**Formation energy, elastic constant C33 and elastic constant C12 across crystals that contain zinc**

The table lists the formation energy, elastic constant C33 and elastic constant C12 of 10 crystals that contain zinc, calculated with MACE-MPA-0+D3(BJ) in MACE. The mean atomic mass is not a result of the calculations but follows from the formula.

```
crystal	structure	formation energy (eV/atom)	mean atomic mass (u)	C33 (GPa)	C12 (GPa)
MgHf2ZnO6	R3	-3.107	54	216	140
MgZn3Si2Sn2O12	R3	-2.167	35	222	137
Zn2Al2CdO6	R3m	-2.140	36	318	133
ZnSiO3	R3m	-1.849	28	65	129
Zn2GaIn3O8	R-3m	-1.769	48	252	108
Zn3H4O5	P-3m1	-1.328	23	101	83
ZnSnO2	P4mm	-1.260	54	18	64
MgZnCd2Se4	P3m1	-0.756	79	86	41
ZnSiN2	R3m	-0.636	30	401	114
ZnSnTe2	R3m	-0.214	110	45	26
```

The table shows a tendency for the elastic constant C12 to decrease as the formation energy increases. Compare ZnSiN2 with Zn3H4O5: ZnSiN2 has the higher formation energy (−0.636 eV/atom versus −1.328 eV/atom) but the higher elastic constant C12 (114 GPa versus 83 GPa). The elastic constant C12 peaks at 140 GPa for MgHf2ZnO6 and bottoms out at 26 GPa for ZnSnTe2. These results say nothing about whether every crystal here can actually be made. Some are known only from calculations.